# Table of ionisation energy, minimum direct gap, surface energy and electron affinity for a set of films that contain titanium

The table below lists the ionisation energy, minimum direct gap, surface energy and electron affinity of 10 films that contain titanium, as calculated with r2SCAN in GPAW 26.7.0.

```
crystal         crystal structure    film  ionisation energy (eV)  minimum direct gap (eV)  surface energy (J/m²)  electron affinity (eV)
MgTi2O5(001)                 Cmcm  10.0 Å                     6.3                     3.06                  1.371                     3.6
TiCoBi(110)          half-Heusler   6.3 Å                     4.2                     0.17                  1.606                     4.1
TiSi3C4(11-20)               P3m1   7.8 Å                     4.8                     1.00                  2.384                     3.8
HfTiS4(010)                    Pc  12.4 Å                     6.4                     1.19                  0.872                     5.2
TiWO4(100)                 Pmn2_1   5.7 Å                     4.2                     0.37                  1.212                     3.8
TiCoSb(110)          half-Heusler  12.5 Å                     4.4                     0.40                  1.925                     4.1
TiO2(100)                  rutile   9.2 Å                     8.0                     2.80                  0.923                     5.2
TiGeO4(100)                 I-4m2   5.6 Å                     7.0                     2.81                  0.877                     4.4
TiRuTe(110)          half-Heusler   8.6 Å                     4.1                     0.40                  1.378                     3.7
ZrTiO4(001)                  C2/m   7.2 Å                     6.5                     3.46                  1.472                     3.1
```

At the upper end of the range, TiO2(100) reaches an ionisation energy of 8.0 eV. At the lower end stands TiRuTe(110), with 4.1 eV. On the whole, minimum direct gap and ionisation energy move in the same direction across the table, although individual crystals depart from this. The comparison of MgTi2O5(001) with TiO2(100) runs against this tendency. Although the minimum direct gap of MgTi2O5(001) is larger, at 3.06 eV compared with 2.80 eV, its ionisation energy of 6.3 eV is lower than the 8.0 eV of TiO2(100). Averaged over the 5 crystals that contain oxygen, the ionisation energy is 6.4 eV. For the remaining crystals the mean is 4.8 eV.